The table lists the band gaps of 14 crystals of space group R-3m, as calculated with PBE0@PBE in GPAW 26.7.0. The calculations were done on structures that had previously been relaxed with PBE. Unlike the other columns, the mean atomic mass follows directly from the formula.

| crystal | band gap (eV) | mean atomic mass (u) |
|---|---|---|
| Si5GeN8 | 4.329 | 23.2 |
| Li7Ag2N3 | 2.197 | 25.5 |
| NaLi6BiO6 | 3.532 | 26.4 |
| KLi6BiO6 | 3.701 | 27.6 |
| RbLi6BiO6 | 3.687 | 30.9 |
| CsLi6BiO6 | 3.684 | 34.3 |
| K4ZnP2 | 2.213 | 40.5 |
| KYS2 | 4.154 | 48.0 |
| K4ZnAs2 | 1.923 | 53.1 |
| NaLuS2 | 4.086 | 65.5 |
| NaBiS2 | 2.720 | 74.0 |
| Cs2O | 2.498 | 93.9 |
| Cs2BrCl | 6.330 | 95.3 |
| TlSbTe2 | 0.815 | 145.3 |

The band gap cannot be told from the mean atomic mass here, since no clear relation between the two is found.